## A table of point defects in crystals that contain bismuth and their distance to the site's neighbours, maximum gap near the Fermi level and change in volume per atom

For a first look at point defects in crystals that contain bismuth, the table shows the distance to the site's neighbours, maximum gap near the Fermi level and change in volume per atom of 7 of them, as calculated with r2SCAN in the unnamed code.

```
crystal	crystal structure	defect	mean distance to neighbours (Å)	max. gap near the Fermi level (eV)	change in volume (%)
MgBi2O6	P4_2/mnm	25% As	1.86	0.910	-6.77
Li2NbBiO6	R-3	14.3% Sn	2.06	2.046	-0.31
Ca4Bi2O	I4/mmm	25% Te	3.31	1.357	-0.72
Sr2ZnBiP	P2_1/m	Sb-doped, cell of 30 atoms	2.66	0.641	-0.53
AlBiO3	R3c	Cd-doped, cell of 40 atoms	2.41	3.661	-1.88
Li3BiO4	P2/c	12.5% F	2.30	1.862	5.12
LaBi2IO4	P4/mmm	Sn-doped, cell of 32 atoms	2.15	0.724	-0.82
```

Knowing the change in volume per atom of a crystal here does not tell you much about its maximum gap near the Fermi level. Of all the crystals in the table, Cd-doped AlBiO3 has the largest maximum gap near the Fermi level, 3.661 eV, and Sb-doped Sr2ZnBiP has the smallest, 0.641 eV.